# Table of crystals of space group P3m1 with computed mean nearest-neighbour distance and minimum direct gap

Here we have 7 crystals of space group P3m1. Their mean nearest-neighbour distance and minimum direct gap were computed with PBE+D3, using CP2K.

```
crystal,mean nearest-neighbour distance (Å),minimum direct gap (eV)
GaInSe2,2.584,0.296
Al2GaN3,1.900,2.901
MgZn2O3,1.997,1.133
CaAlSiH,2.084,1.333
Cd3Te2Se,2.748,0.294
Al2GaAs3,2.473,1.028
Al2GaP3,2.371,2.073
```

Of all entries, Cd3Te2Se has the largest mean nearest-neighbour distance, at 2.748 Å, and Al2GaN3 the smallest, at 1.900 Å. The mean nearest-neighbour distance and the minimum direct gap tend to move in opposite directions: where the mean nearest-neighbour distance is larger, the minimum direct gap is mostly smaller. The tendency does not hold for Al2GaP3 compared with MgZn2O3. Although the mean nearest-neighbour distance of Al2GaP3 is larger, at 2.371 Å against 1.997 Å, its minimum direct gap of 2.073 eV is larger than the 1.133 eV of MgZn2O3.